### Table of crystals of space group P2 that contain oxygen: lattice parameter a and minimum direct gap

The table lists the lattice parameter a and minimum direct gap of 10 crystals of space group P2 that contain oxygen. All values were calculated with PBEsol in the unnamed plane-wave code.

```
crystal    a (Å)  minimum direct gap (eV)
GaCuW2O8   4.598                    0.608
Na6WGeO8   5.309                    3.035
HfSiSnO6   5.596                    3.477
Na6WPbO8   5.560                    1.836
MgTa2SiO8  4.516                    3.663
TaNbIn2O8  4.843                    3.547
SiGeSn2O8  4.518                    2.056
TaNbGa2O8  4.603                    3.346
HfSiSn2O8  4.634                    2.476
ZrTi3O8    4.660                    2.792
```

Between minimum direct gap and lattice parameter a, no clear connection appears in this table. A mean lattice parameter a of 5.156 Å is obtained for the 3 crystals that contain tungsten. The remaining crystals give 4.767 Å. Of all entries, the lattice parameter a of HfSiSnO6 is largest (5.596 Å). That of MgTa2SiO8 is smallest (4.516 Å).